Defect formation energy and maximum shift of a host atom of point defects in crystals that contain strontium

This table holds calculated values of the defect formation energy and maximum shift of a host atom for 11 point defects in crystals that contain strontium. The calculations were done in UPET 0.3.1 at the PET-OMat-S+D3(BJ) level.

\begin{tabular}{lrrrr}
\hline
crystal & crystal structure & defect & defect formation energy (eV) & max. shift of a host atom (Å) \\
\hline
SrTiO3 & cubic perovskite & Ti-on-Sr antisite, cell of 40 atoms & 5.069 & 0.05 \\
Sr3Te2Se & P-6m2 & Se vacancy, cell of 23 atoms & 4.814 & 0.03 \\
CsSrCl3 & Cmcm & Cl vacancy (5-fold site), cell of 29 atoms & 4.699 & 0.15 \\
Sr2MgB2S6 & C2/m & S vacancy (3-fold site), cell of 32 atoms & 3.825 & 0.59 \\
SrC2 & I4/mmm & C vacancy, cell of 47 atoms & 3.152 & 0.42 \\
SrMg2As2 & P-3m1 & Sr interstitial, −3\% biaxial strain in the (0001) plane, cell of 31 atoms & 2.317 & 0.26 \\
SrB6 & Pm-3m & Sr vacancy, cell of 55 atoms & 2.168 & 0.01 \\
Sr2FeH6 & Fm-3m & Fe interstitial, cell of 37 atoms & 2.095 & 0.13 \\
Sr4CaCl10 & Immm & Ca-on-Sr antisite (site 2 of 2), cell of 30 atoms & 0.475 & 0.07 \\
SrCa3Hg2Sn2 & P-4m2 & Sr-on-Ca antisite (site 2 of 3), cell of 32 atoms & 0.020 & 0.06 \\
Sr3AsBr3 & Pm-3m & Br interstitial, cell of 29 atoms & -1.860 & 1.61 \\
\hline
\end{tabular}

If we compare the defect formation energy with the maximum shift of a host atom, no consistent pattern appears for these crystals. The Ti-on-Sr antisite in SrTiO3 has the highest defect formation energy of the table, 5.069 eV. At the other end is the Br interstitial in Sr3AsBr3, with -1.860 eV. All defects considered here are neutral. Their energies are given for atoms exchanged with the pure elements.